# Data on mean nearest-neighbour distance and density of states near the Fermi level for crystals that contain germanium

Using VASP 6.6.1 at the PBEsol level, we calculated the mean nearest-neighbour distance and density of states near the Fermi level of 9 crystals that contain germanium. The table summarizes the results.

```
crystal      structure  mean nearest-neighbour distance (Å)  DOS within 0.2 eV of the Fermi level (states/eV per atom)
WGe              P2_13                                2.488                                                      0.617
Ti2Ni2Si3Ge         Pm                                2.400                                                      0.574
ZrNiSi2Ge2          C2                                2.615                                                      0.555
PdGe2           I4/mcm                                2.607                                                      0.405
MoGeSnC           P3m1                                2.157                                                      0.361
Cu2Ge           P4/nmm                                2.455                                                      0.358
Pt2SiGe           P2_1                                2.434                                                      0.312
Si3Ge2Sn2C3        R3m                                2.125                                                      0.179
Si3Ge2SnC2          Pm                                2.043                                                      0.070
```

WGe has the highest density of states near the Fermi level in the table at 0.617 states/eV per atom, while Si3Ge2SnC2 has the lowest at 0.070 states/eV per atom. Crystals with a larger mean nearest-neighbour distance tend to have a higher density of states near the Fermi level as well. The trend does not hold for ZrNiSi2Ge2 and WGe. Although the mean nearest-neighbour distance of ZrNiSi2Ge2 is larger (2.615 Å versus 2.488 Å), its density of states near the Fermi level, 0.555 states/eV per atom, is lower than that of WGe, 0.617 states/eV per atom. Averaged over the 3 crystals that contain carbon, the density of states near the Fermi level is 0.203 states/eV per atom. The remaining crystals average 0.470 states/eV per atom.